Using VASP with r2SCAN+D3(BJ), I calculated the effective electron mass, minimum direct gap and effective hole mass of 9 crystals that contain tellurium, and these are the values.

| crystal | structure | electron mass (mₑ) | minimum direct gap (eV) | hole mass (mₑ) |
|---|---|---|---|---|
| InTe | P-6m2 | 0.10 | 0.739 | 0.2 |
| BiSbTe3 | P2/m | 0.12 | 0.475 | 0.1 |
| Bi6Te3Se4S2 | P-1 | 0.17 | 1.171 | 0.4 |
| TiGeTe6 | C2/m | 0.24 | 0.499 | 0.4 |
| TeBr | C2/m | 0.31 | 1.184 | 1.6 |
| BiSbTe2S | R3m | 0.54 | 0.354 | 0.3 |
| MoTeSe | P6_3mc | 0.55 | 1.315 | 1.1 |
| W3MoTeS7 | Cm | 0.59 | 1.655 | 0.8 |
| W3MoTe2S6 | Pm | 0.64 | 1.480 | 0.9 |

In general, where the effective hole mass is larger, the minimum direct gap tends to be larger too. TeBr and W3MoTeS7 go against this. TeBr has the larger effective hole mass of the two (1.6 mₑ against 0.8 mₑ), but its minimum direct gap of 1.184 eV is smaller than the 1.655 eV of W3MoTeS7. At the top of the range in minimum direct gap is W3MoTeS7 with 1.655 eV, at the bottom BiSbTe2S with 0.354 eV. The mean minimum direct gap is 1.483 eV for the 3 crystals that contain molybdenum and 0.737 eV for the remaining ones.